The density, lattice parameter c and mean nearest-neighbour distance of crystals of the WC type

This table covers 9 crystals of the WC type. The density, lattice parameter c and mean nearest-neighbour distance shown for each were computed with PET-OMAD-S, and the runs were done in UPET 0.3.1.

| crystal | density (g/cm³) | c (Å) | mean nearest-neighbour distance (Å) |
|---|---|---|---|
| YSc | 4.072 | 5.34 | 3.3250 |
| InSb | 7.505 | 5.57 | 3.2938 |
| SnSb | 7.626 | 5.57 | 3.2932 |
| PdRu | 12.361 | 4.37 | 2.6891 |
| InN | 8.187 | 2.92 | 2.3615 |
| NbN | 8.321 | 2.86 | 2.2172 |
| TaN | 15.221 | 2.87 | 2.2161 |
| VN | 6.475 | 2.62 | 2.0405 |
| CrN | 7.011 | 2.55 | 1.9962 |

We see no clear trend linking the mean nearest-neighbour distance to the density in this set. The density is highest for TaN, with 15.221 g/cm³, and lowest for YSc, with 4.072 g/cm³. The mean nearest-neighbour distance of NbN (2.2172 Å) is close to that of TaN (2.2161 Å), yet their density differs clearly, at 8.321 g/cm³ and 15.221 g/cm³.